## Volume per atom, density and band gap of crystals of 5 elements

This table covers 17 crystals of 5 elements. For each one it gives the volume per atom, density and band gap. We calculated these with r2SCAN, using VASP.

| crystal | structure | volume per atom (Å³) | density (g/cm³) | band gap (eV) |
|---|---|---|---|---|
| InCu2Pd2SnBi2 | P3m1 | 20.676 | 9.95 | 0.0 |
| ZrHfTiSiSe8 | I-4 | 22.598 | 5.99 | 0.4 |
| Hf2TiTaNbC5 | Imm2 | 11.472 | 10.69 | 0.0 |
| BaSrZrNbO6 | F-43m | 14.023 | 5.98 | 0.0 |
| ScGeSbTe2Se2 | I-4m2 | 28.054 | 5.52 | 0.0 |
| Mg2ZnCdHg2Te6 | Pmm2 | 33.672 | 5.73 | 1.1 |
| BaCaZrHfO6 | F-43m | 14.197 | 6.35 | 4.0 |
| ZrTiSi2N4O2 | P1 | 14.412 | 3.26 | 3.1 |
| CuAgHgGeS4 | Ama2 | 21.811 | 5.45 | 0.0 |
| Ga3B2SbAs3N3 | P31m | 14.914 | 5.75 | 0.0 |
| Al2GaIn5Sb2As6 | Pm | 27.872 | 5.18 | 0.0 |
| ScGeSnSb3Te8 | Pm | 32.114 | 5.99 | 0.0 |
| Cs3RbLi2In2Br12 | R3m | 32.941 | 4.25 | 2.8 |
| Al7InSb3As2P3 | Pm | 24.856 | 3.81 | 0.8 |
| Na2InH4ClO4 | P4/nmm | 13.048 | 2.80 | 4.1 |
| HfVNiPt5Si8 | Pm | 14.993 | 10.30 | 0.0 |
| AlGa2InSb3P | P1 | 28.208 | 4.99 | 0.0 |

For these crystals, the density does not follow the volume per atom in any clear way. Density equals mean atomic mass divided by volume per atom. The mass is in u and the volume in Å³. Multiplying by 1.6605 gives g/cm³.